# Table of net spin moments per atom for crystals that contain vanadium

This exercise uses 10 crystals that contain vanadium. Their net spin moments per atom come from calculations with WC in Quantum ESPRESSO 7.5. Before these calculations, the structures had been relaxed with PBEsol. The mean atomic mass is not a calculated result. It follows from the formula.

```
crystal    structure  net moment per atom (μB)  mean atomic mass (u)
V6O7F5          Amm2                      0.61                    28
YVO3            Imma                      0.40                    38
VO2             Pnma                      0.33                    28
VO2           rutile                      0.33                    28
Ca3VAs2C       P-6m2                      0.33                    48
Rb2KVF6        Fm-3m                      0.20                    37
TiNb2VSe8       C2/m                      0.18                    76
Hf2TiVO8          P2                      0.08                    49
V2RuBiO6          R3                      0.01                    51
NaVO2           C2/m                      0.00                    26
```

The net spin moment per atom ranges from 0.00 μB for NaVO2 to 0.61 μB for V6O7F5. There is no clear connection between the mean atomic mass and the net spin moment per atom in these data.